**Calculated density of states near the Fermi level, lattice parameter a and Fermi velocity of crystals of space group F-43m that contain palladium**

Listed below are 8 crystals of space group F-43m that contain palladium with their density of states near the Fermi level, lattice parameter a and Fermi velocity, as computed with WC in SIESTA 5.4.2.

```
crystal	DOS within 0.2 eV of the Fermi level (states/eV per atom)	a (Å)	mean Fermi velocity (×10⁵ m/s)
InCd2Pd	0.2	6.681	12.43
Mg2InPd	0.2	6.643	11.40
CuAgPdBi	0.3	6.575	7.99
CuAgPdSb	0.3	6.438	8.50
Li2InPd	0.4	6.359	8.91
CuAgPdSn	0.3	6.357	10.34
AlCuAgPd	0.3	6.102	10.96
Ni2PdSn	0.7	6.052	5.12
```

The largest and smallest values of the lattice parameter a are those of InCd2Pd (6.681 Å) and Ni2PdSn (6.052 Å). The table shows a tendency for the density of states near the Fermi level and the lattice parameter a to vary in opposite directions. Contrary to this tendency, the lattice parameter a of Li2InPd (6.359 Å) is larger than that of AlCuAgPd (6.102 Å), even though the density of states near the Fermi level of Li2InPd (0.4 states/eV per atom) is higher than that of AlCuAgPd (0.3 states/eV per atom). Averaged over the 3 crystals that contain indium, the lattice parameter a is 6.561 Å. Over the other crystals it is 6.305 Å.